Below are the minimum direct gap and effective electron mass of 6 crystals of four elements. These were computed, not measured. We used r2SCAN+D3(BJ)-ATM as run in the unnamed plane-wave code. A prior relaxation with PBEsol supplied the crystal structures. We did not calculate the mean atomic mass. We read it off the chemical formula.

```
crystal	structure	minimum direct gap (eV)	mean atomic mass (u)	electron mass (mₑ)
NaLiGa2Se4	C222_1	2.5	61	0.29
ZrHf2Si3N8	P1	3.1	46	1.04
ZrHf2Sn3N8	P1	1.6	65	0.29
ZrHf2Ge3N8	P1	2.7	56	1.32
SrCaAsI	Pmm2	1.5	82	0.32
AlGa2In2As5	R3m	0.4	77	0.04
```

The minimum direct gap ranged from 0.4 eV for AlGa2In2As5 to 3.1 eV for ZrHf2Si3N8. A higher mean atomic mass generally went with a smaller minimum direct gap. This was a tendency, not a strict rule. SrCaAsI went against this. Its mean atomic mass was higher than that of AlGa2In2As5 (82 u against 77 u). Yet its minimum direct gap was larger: 1.5 eV against 0.4 eV. The mean minimum direct gap was 2.5 eV for the 3 crystals that contain zirconium. It was 1.5 eV for all other crystals. Consider ZrHf2Si3N8 3.1 eV, ZrHf2Ge3N8 2.7 eV, ZrHf2Sn3N8 1.6 eV. Only one element changed, moving down a group. The minimum direct gap decreased every time.